**Crystals that contain cobalt: density of states near the Fermi level, formation energy, net spin moment per atom and density**

Below are 11 crystals that contain cobalt with their density of states near the Fermi level, formation energy, net spin moment per atom and density. The values come from PBEsol calculations in the unnamed code.

```json
[
  {"crystal": "Co3Rh2Ir (Cm)", "DOS within 0.2 eV of the Fermi level (states/eV per atom)": 1.33, "formation energy (eV/atom)": 0.05, "net moment per atom (μB)": 0.939, "density (g/cm³)": 13.03},
  {"crystal": "Al2Co3Pt3 (Fmmm)", "DOS within 0.2 eV of the Fermi level (states/eV per atom)": 1.09, "formation energy (eV/atom)": -0.45, "net moment per atom (μB)": 0.596, "density (g/cm³)": 13.07},
  {"crystal": "CoNi2Cu2 (R3m)", "DOS within 0.2 eV of the Fermi level (states/eV per atom)": 0.96, "formation energy (eV/atom)": 0.04, "net moment per atom (μB)": 0.445, "density (g/cm³)": 9.41},
  {"crystal": "FeCoTe2 (Imm2)", "DOS within 0.2 eV of the Fermi level (states/eV per atom)": 0.89, "formation energy (eV/atom)": -0.05, "net moment per atom (μB)": 0.382, "density (g/cm³)": 8.98},
  {"crystal": "CoPtB (Ima2)", "DOS within 0.2 eV of the Fermi level (states/eV per atom)": 0.86, "formation energy (eV/atom)": -0.12, "net moment per atom (μB)": 0.216, "density (g/cm³)": 14.15},
  {"crystal": "Co2RhMo (P4/mmm)", "DOS within 0.2 eV of the Fermi level (states/eV per atom)": 0.83, "formation energy (eV/atom)": -0.07, "net moment per atom (μB)": 0.144, "density (g/cm³)": 10.87},
  {"crystal": "Fe2Co3Cu3 (P4mm)", "DOS within 0.2 eV of the Fermi level (states/eV per atom)": 0.82, "formation energy (eV/atom)": 0.09, "net moment per atom (μB)": 1.230, "density (g/cm³)": 9.06},
  {"crystal": "CoNiSn2 (Pmma)", "DOS within 0.2 eV of the Fermi level (states/eV per atom)": 0.80, "formation energy (eV/atom)": -0.18, "net moment per atom (μB)": 0.105, "density (g/cm³)": 8.85},
  {"crystal": "CoCu3 (Cmcm)", "DOS within 0.2 eV of the Fermi level (states/eV per atom)": 0.78, "formation energy (eV/atom)": 0.11, "net moment per atom (μB)": 0.390, "density (g/cm³)": 9.31},
  {"crystal": "Fe4CoNi5 (P4/mmm)", "DOS within 0.2 eV of the Fermi level (states/eV per atom)": 0.72, "formation energy (eV/atom)": -0.04, "net moment per atom (μB)": 1.471, "density (g/cm³)": 8.97},
  {"crystal": "KMnCoAs2 (I-4m2)", "DOS within 0.2 eV of the Fermi level (states/eV per atom)": 0.38, "formation energy (eV/atom)": -0.37, "net moment per atom (μB)": 0.291, "density (g/cm³)": 5.19}
]
```

There is a general tendency for the density of states near the Fermi level to increase with the density. CoPtB and Co3Rh2Ir go against this: CoPtB has the higher density (14.15 g/cm³ against 13.03 g/cm³), yet its density of states near the Fermi level is lower (0.86 states/eV per atom against 1.33 states/eV per atom).